Calculated distance to the site's neighbours and maximum gap near the Fermi level (method PBE, code VASP) are tabulated for 11 point defects in crystals that contain magnesium.

\begin{tabular}{lrrrr}
\hline
crystal & crystal structure & defect & mean distance to neighbours (Å) & max. gap near the Fermi level (eV) \\
\hline
MgTiN2 & Pnma & O-doped, cell of 32 atoms & 2.13 & 0.93 \\
MgZn4O5 & I-4m2 & 10\% Cl & 2.45 & 1.03 \\
MgZnF4 & P-42\_1m & Al-doped, cell of 24 atoms & 1.86 & 4.36 \\
Mg7ZnO8 & P2/m & 12.5\% Cl & 2.71 & 0.70 \\
MgSiO3 & Imm2 & B-doped, cell of 30 atoms & 1.84 & 4.18 \\
MgCO3 & R-3c & 25\% B & 1.37 & 4.52 \\
Na6MgO4 & P6\_3mc & Cl-doped, cell of 44 atoms & 2.59 & 1.71 \\
MgTe & wurtzite & 5.56\% P, −0.75\% biaxial strain in the (0001) plane & 2.51 & 2.33 \\
LiMgP & P-62m & 16.7\% Te & 2.90 & 0.33 \\
MgZn2SeS2 & P3m1 & I-doped, +1.5\% biaxial strain in the (0001) plane, cell of 24 atoms & 2.85 & 1.55 \\
Mg2SiGeN4 & Pc & Ga-doped, cell of 32 atoms & 1.95 & 3.01 \\
\hline
\end{tabular}

The distance to the site's neighbours ranges from 1.37 Å for MgCO3 with 25% B to 2.90 Å for LiMgP with 16.7% Te. A larger maximum gap near the Fermi level mostly goes with a smaller distance to the site's neighbours. Cl-doped Na6MgO4 and O-doped MgTiN2 do not follow this: Cl-doped Na6MgO4 has the larger maximum gap near the Fermi level (1.71 eV against 0.93 eV), but its distance to the site's neighbours is larger (2.59 Å against 2.13 Å).